Table of electron affinity, net spin moment per atom and mean nearest-neighbour distance for films that contain oxygen

The electron affinity, net spin moment per atom and mean nearest-neighbour distance given below were computed for 7 films that contain oxygen at the r2SCAN level, with the unnamed plane-wave code used for all runs.

| crystal | crystal structure | film | electron affinity (eV) | net moment per atom (μB) | mean nearest-neighbour distance (Å) |
|---|---|---|---|---|---|
| CoAs2O6(11-20) | P-31m | 7.2 Å | 5.6 | 0.3 | 1.8008 |
| NbNiO4(001) | P2/c | 7.5 Å | 6.8 | 0.2 | 1.8624 |
| Nb2Cu3O8(010) | P-1 | 14.4 Å | 3.3 | 0.2 | 1.8700 |
| NbVO4(110) | I4_1md | 9.4 Å | 5.2 | 0.3 | 1.8991 |
| GdNbO4(101) | I4_1/a | 14.2 Å | 1.5 | 1.2 | 1.9417 |
| Mg4VO5(001) | I4/m | 4.2 Å | 1.6 | 0.3 | 2.0846 |
| BaY2NiO5(100) | Immm | 3.7 Å | 1.8 | 0.2 | 2.1683 |

Where a crystal has a larger mean nearest-neighbour distance than another, its electron affinity is in most cases smaller. Exceptions exist, such as BaY2NiO5(100) compared with GdNbO4(101). The mean nearest-neighbour distance of BaY2NiO5(100) (2.1683 Å) is larger than that of GdNbO4(101) (1.9417 Å), but its electron affinity (1.8 eV) is larger than 1.5 eV. Of all entries, BaY2NiO5(100) has the largest mean nearest-neighbour distance, at 2.1683 Å, while CoAs2O6(11-20) has the smallest mean nearest-neighbour distance, at 1.8008 Å. A pair with nearly identical mean nearest-neighbour distance is NbNiO4(001) and Nb2Cu3O8(010), at 1.8624 Å and 1.8700 Å. Their values of electron affinity, 6.8 eV and 3.3 eV, are quite different.